I computed band gaps for 6 crystals of space group P-42m with TPSS, using VASP. The results are in the table. I relaxed all crystal structures with PBEsol before these calculations. The mean atomic mass is not computed. I derived it from the formula. These results say nothing about whether each crystal can actually be made, and some have never left paper.

\begin{tabular}{lrr}
\hline
crystal & band gap (eV) & mean atomic mass (u) \\
\hline
Mg2CdCu3P4 & 0.000 & 48 \\
Mg2CdCu3Sb4 & 0.000 & 84 \\
Mg2CdCu3As4 & 0.000 & 65 \\
YAl2GaN4 & 1.842 & 34 \\
Mg5Cd3S8 & 2.620 & 45 \\
Zr2HfTiO8 & 3.559 & 45 \\
\hline
\end{tabular}

Crystals with a larger band gap mostly have a lower mean atomic mass. Compare Zr2HfTiO8 and YAl2GaN4. The band gap of Zr2HfTiO8 is larger (3.559 eV against 1.842 eV), but its mean atomic mass, 45 u, is higher than that of YAl2GaN4, 34 u.